### Volume per atom, formation energy and density of crystals of space group I4_1md from calculation

We calculate the volume per atom, formation energy and density of 8 crystals of space group I4_1md with PBEsol, using the unnamed code, and collect the results in the table below. The mean atomic mass is not a result of the calculations. It follows directly from the formula.

| crystal | volume per atom (Å³) | mean atomic mass (u) | formation energy (eV/atom) | density (g/cm³) |
|---|---|---|---|---|
| WSiO4 | 9.392 | 46 | -2.18 | 8.1 |
| TiMoN | 11.805 | 53 | -0.96 | 7.4 |
| SiGeO4 | 8.629 | 27 | -2.24 | 5.3 |
| IrRuO4 | 10.391 | 60 | -1.01 | 9.5 |
| InIrO4 | 11.670 | 62 | -1.07 | 8.8 |
| WSnO4 | 12.402 | 61 | -1.74 | 8.2 |
| SnSiO4 | 10.019 | 35 | -2.13 | 5.8 |
| TiMoSi | 15.789 | 57 | 0.14 | 6.0 |

In general, a higher formation energy goes with a larger volume per atom in this table. IrRuO4 does not fit this tendency: its formation energy is higher than that of WSnO4 (-1.01 eV/atom against -1.74 eV/atom), yet its volume per atom is smaller, 10.391 Å³ against 12.402 Å³. Of all entries, TiMoSi shows the largest volume per atom (15.789 Å³) and SiGeO4 the smallest (8.629 Å³).